We report here the mean nearest-neighbour distance and lattice parameter c of 11 crystals of space group I-42m that contain selenium, each calculated with PBEsol in CP2K.

\begin{tabular}{lrr}
\hline
crystal & mean nearest-neighbour distance (Å) & c (Å) \\
\hline
CdCu2GeSe4 & 2.44 & 11.1399 \\
ZnCu2GeSe4 & 2.41 & 11.2084 \\
LiAlCd2Se4 & 2.49 & 11.4822 \\
CdCu2SnSe4 & 2.47 & 11.5273 \\
Cu2HgSnSe4 & 2.47 & 11.5497 \\
AlCd2AgSe4 & 2.51 & 11.6572 \\
AlCd2AuSe4 & 2.51 & 11.7852 \\
In2CdSe4 & 2.63 & 11.8101 \\
Zr3TiSe8 & 2.58 & 13.3489 \\
ZrHf2TiSe8 & 2.57 & 13.3800 \\
Rb3NbSe4 & 2.78 & 13.5474 \\
\hline
\end{tabular}

A larger mean nearest-neighbour distance is, for most entries, accompanied by a larger lattice parameter c. Exceptions do occur. In2CdSe4 has a larger mean nearest-neighbour distance than ZrHf2TiSe8 (2.63 Å against 2.57 Å), yet its lattice parameter c is smaller (11.8101 Å against 13.3800 Å).

For the 4 entries that contain copper, the mean lattice parameter c is 11.3563 Å, against 12.4301 Å for the others. At 13.5474 Å, the lattice parameter c of Rb3NbSe4 is the largest in the table. That of CdCu2GeSe4, 11.1399 Å, is the smallest.